## Computed shear modulus and linear thermal expansion coefficient at 300 K for crystals that contain mercury

Collected here are the shear modulus and linear thermal expansion coefficient at 300 K of 13 crystals that contain mercury. None of the values is taken from experiment, since each was obtained in a PBEsol calculation with VASP.

```json
[
  {"crystal": "HgS", "structure": "wurtzite", "shear modulus (GPa)": 15.77, "linear thermal expansion at 300 K (×10⁻⁶/K)": 2.97},
  {"crystal": "CdHg2S3", "structure": "I-4m2", "shear modulus (GPa)": 16.30, "linear thermal expansion at 300 K (×10⁻⁶/K)": 3.03},
  {"crystal": "CdHgS2", "structure": "R3m", "shear modulus (GPa)": 16.49, "linear thermal expansion at 300 K (×10⁻⁶/K)": 3.71},
  {"crystal": "MgHg2Te3", "structure": "P3m1", "shear modulus (GPa)": 12.55, "linear thermal expansion at 300 K (×10⁻⁶/K)": 4.19},
  {"crystal": "ZnCd2HgSe4", "structure": "P-4m2", "shear modulus (GPa)": 17.33, "linear thermal expansion at 300 K (×10⁻⁶/K)": 4.25},
  {"crystal": "Hg4Te3Se", "structure": "P-43m", "shear modulus (GPa)": 13.61, "linear thermal expansion at 300 K (×10⁻⁶/K)": 4.78},
  {"crystal": "CdHg3Te4", "structure": "P-43m", "shear modulus (GPa)": 13.84, "linear thermal expansion at 300 K (×10⁻⁶/K)": 5.58},
  {"crystal": "Cd3HgTe4", "structure": "P-4m2", "shear modulus (GPa)": 14.08, "linear thermal expansion at 300 K (×10⁻⁶/K)": 5.59},
  {"crystal": "HgCdTe2", "structure": "R3m", "shear modulus (GPa)": 14.10, "linear thermal expansion at 300 K (×10⁻⁶/K)": 6.00},
  {"crystal": "Zn3HgSe4", "structure": "P-43m", "shear modulus (GPa)": 23.50, "linear thermal expansion at 300 K (×10⁻⁶/K)": 6.64},
  {"crystal": "Be3HgS4", "structure": "P-43m", "shear modulus (GPa)": 39.88, "linear thermal expansion at 300 K (×10⁻⁶/K)": 6.73},
  {"crystal": "HgAs2O6", "structure": "P-31m", "shear modulus (GPa)": 42.10, "linear thermal expansion at 300 K (×10⁻⁶/K)": 7.96},
  {"crystal": "TlHg", "structure": "CsCl type", "shear modulus (GPa)": 2.40, "linear thermal expansion at 300 K (×10⁻⁶/K)": 36.58}
]
```

No evident connection between the shear modulus and the linear thermal expansion coefficient at 300 K can be read from the table. Within the table, HgAs2O6 has the highest shear modulus, at 42.10 GPa, while TlHg has the lowest, at 2.40 GPa.